## Mean nearest-neighbour distance, maximum zone-centre phonon frequency without LO shift and minimum optical phonon frequency for crystals that contain tin

We calculated the mean nearest-neighbour distance, maximum zone-centre phonon frequency without LO shift and minimum optical phonon frequency of 17 crystals that contain tin. The method was MACE-MPA-0, and the program was MACE. The results are in the table.

```
crystal               mean nearest-neighbour distance (Å)  max. phonon at Γ, no LO shift (cm⁻¹)  min. optical phonon at Γ (cm⁻¹)
Ni3CuSn2 (Immm)                                      2.54                                210.90                             80.7
Fe3Mo3Sn2 (Amm2)                                     2.59                                186.64                             31.9
BaZr2SnO6 (Amm2)                                     2.16                                693.28                            -86.7
In2Ag3Sn (P4/mmm)                                    3.08                                102.98                             21.5
KScSn2O6 (P4/mmm)                                    2.17                                788.58                           -268.9
Ge3Sn (P-6m2)                                        2.51                                250.77                             38.2
Ca2Sn (antifluorite)                                 3.26                                155.05                            132.8
MgSnBi2O6 (P4/mmm)                                   2.13                                783.36                           -227.8
Sn3CO8 (C2)                                          1.78                               1123.21                             65.1
V3Mn3Sn2 (Pm)                                        2.50                                239.05                             68.3
HfTiSnPbO6 (F-43m)                                   2.16                                791.14                           -168.0
HgSn3Se4 (R-3m)                                      2.96                                142.98                             30.6
Al2Cd3SnO8 (Cm)                                      2.00                                648.63                             64.8
MgCdSn2O6 (Pmn2_1)                                   2.10                                694.17                            -47.8
Nb2Sn2Pb4O13 (Imm2)                                  2.10                                765.18                            -65.7
LiTlSnSb2 (P-4m2)                                    3.00                                266.62                             33.3
WSnS4 (I-4)                                          2.30                                443.69                            -32.4
```

A higher maximum zone-centre phonon frequency without LO shift generally went with a smaller mean nearest-neighbour distance. This was a tendency, not a strict rule. An exception appeared with KScSn2O6. Its maximum zone-centre phonon frequency without LO shift of 788.58 cm⁻¹ exceeded the 648.63 cm⁻¹ of Al2Cd3SnO8. Its mean nearest-neighbour distance of 2.17 Å was nonetheless larger than that of Al2Cd3SnO8, which was 2.00 Å. The mean nearest-neighbour distance was largest for Ca2Sn (3.26 Å) and smallest for Sn3CO8 (1.78 Å). Some frequencies in the table were negative. By convention, these marked imaginary modes. Such modes showed that this form of the structure was not stable.